We calculated the maximum shift of a host atom and density of states near the Fermi level of 6 oxygen interstitials in crystals that contain oxygen with r2SCAN. The runs were done in VASP. The table below collects the results.

```
crystal    crystal structure                            defect  max. shift of a host atom (Å)  DOS within 0.4 eV of the Fermi level (states/eV per atom)
Ir3RuO8                 Immm  O interstitial, cell of 25 atoms                          0.656                                                      0.473
IrO2                P4_2/mnm  O interstitial, cell of 25 atoms                          0.691                                                      0.454
Ag3AsO4                P-43n  O interstitial, cell of 33 atoms                          0.320                                                      0.379
Zr2CO                 P4/mmm  O interstitial, cell of 33 atoms                          0.468                                                      0.303
ZrHfTa2O8                 Pm  O interstitial, cell of 25 atoms                          0.268                                                      0.194
Ba2TiNbO6             P4/mmm  O interstitial, cell of 31 atoms                          2.147                                                      0.131
```

At 0.473 states/eV per atom, the O interstitial in Ir3RuO8 shows the highest density of states near the Fermi level of the set. The O interstitial in Ba2TiNbO6 shows the lowest, with 0.131 states/eV per atom. We find no clear trend between the maximum shift of a host atom and the density of states near the Fermi level.